The table below lists the Debye temperature, longitudinal speed of sound and elastic constant C11 of 10 crystals that contain oxygen, which we calculate with SevenNet-0 in SevenNet.

\begin{tabular}{lrrr}
\hline
crystal & elastic Debye temperature (K) & longitudinal speed of sound (km/s) & C11 (GPa) \\
\hline
Ca2VFeO6 (P4/mmm) & 617 & 7.683 & 250.0 \\
Mg2ZrTiO6 (R3) & 585 & 7.466 & 251.1 \\
Ba2ScTaO6 (P4/mmm) & 480 & 6.104 & 284.5 \\
MgHfZnSnO6 (R3) & 479 & 6.148 & 273.3 \\
YAlIn2O6 (R3) & 475 & 6.469 & 269.9 \\
CaSnSO2 (P4/mmm) & 467 & 6.430 & 256.0 \\
Sc2SnPbO6 (R3) & 403 & 5.669 & 225.7 \\
Lu2NbVO8 (I-4) & 326 & 5.143 & 241.4 \\
InCuO2 (P6\_3/mmc) & 298 & 5.179 & 162.7 \\
Sr2WTeO8 (I-4) & 286 & 4.164 & 102.7 \\
\hline
\end{tabular}

Where the elastic constant C11 is higher, the Debye temperature is mostly higher too. MgHfZnSnO6 and Ca2VFeO6 go against this tendency: MgHfZnSnO6 has the higher elastic constant C11 (273.3 GPa against 250.0 GPa), yet its Debye temperature is lower (479 K against 617 K). The elastic constant C11 ranges from 102.7 GPa for Sr2WTeO8 to 284.5 GPa for Ba2ScTaO6.

Not every crystal here is known to exist outside of calculations, and this kind of calculation cannot settle whether it can be made.